Worked example: elastic constant C11, estimated Vickers hardness and elastic constant C44 of crystals of three elements

The table below lists the elastic constant C11, estimated Vickers hardness and elastic constant C44 of 9 crystals of three elements, all calculated with MACE-MPA-0 in MACE 0.3.16.

\begin{tabular}{lrrrr}
\hline
crystal & structure & C11 (GPa) & estimated Vickers hardness (GPa) & C44 (GPa) \\
\hline
GaB2P3 & P3m1 & 160.8 & 7.0 & 33.35 \\
AlGa2P3 & P3m1 & 149.6 & 6.3 & 36.86 \\
Ga2AsP & R3m & 134.7 & 6.1 & 36.55 \\
Si3Ge5C2 & R3m & 128.1 & 5.1 & 29.64 \\
Al4As3P & P-43m & 121.5 & 5.8 & 51.39 \\
Si2Ge5Sn3 & R3m & 104.6 & 3.9 & 21.95 \\
InBP2 & P3m1 & 84.0 & 3.5 & 21.77 \\
Ga2InSb3 & R3 & 78.2 & 3.5 & 21.13 \\
GaIn6Sb7 & R3 & 72.6 & 2.8 & 16.12 \\
\hline
\end{tabular}

- If we order the crystals by estimated Vickers hardness, the elastic constant C11 mostly increases along the list as well.
- A case that runs against it is Al4As3P, whose estimated Vickers hardness of 5.8 GPa exceeds the 5.1 GPa of Si3Ge5C2, while its elastic constant C11 of 121.5 GPa is lower than the value for Si3Ge5C2, 128.1 GPa.
- The estimated Vickers hardness ranges from 2.8 GPa for GaIn6Sb7 up to 7.0 GPa for GaB2P3.
- A mean estimated Vickers hardness of 3.3 GPa is found for the 3 crystals that contain indium, and one of 5.7 GPa for the rest.